# Results for crystals of three elements: Poisson's ratio, minimum direct gap and shear modulus

Calculations with RPBE, carried out in VASP, gave the Poisson's ratio, minimum direct gap and shear modulus of 6 crystals of three elements shown in the table.

```
crystal   structure  Poisson's ratio  minimum direct gap (eV)  shear modulus (GPa)
Al3As2P       I-4m2           0.2456                    1.940                   42
ScAlN2       P4/mmm           0.1897                    0.812                  158
Sc2TeO2      I4/mmm           0.3038                    1.647                   37
Zn2TeSe        P3m1           0.2765                    0.493                   22
Ga3AlAs4      P-43m           0.2225                    0.458                   39
Ga3BAs4       P-43m           0.2100                    0.484                   48
```

The highest Poisson's ratio in the set belonged to Sc2TeO2, at 0.3038, while ScAlN2 had the lowest Poisson's ratio, at 0.1897. Crystals with a higher shear modulus generally had a lower Poisson's ratio, although the trend was not strict. An exception was Al3As2P, whose shear modulus of 42 GPa exceeded the 39 GPa of Ga3AlAs4, while its Poisson's ratio of 0.2456 was higher than the 0.2225 of Ga3AlAs4. Averaged over the 3 crystals that contain aluminium, the Poisson's ratio was 0.2193, whereas the average over the rest was 0.2634.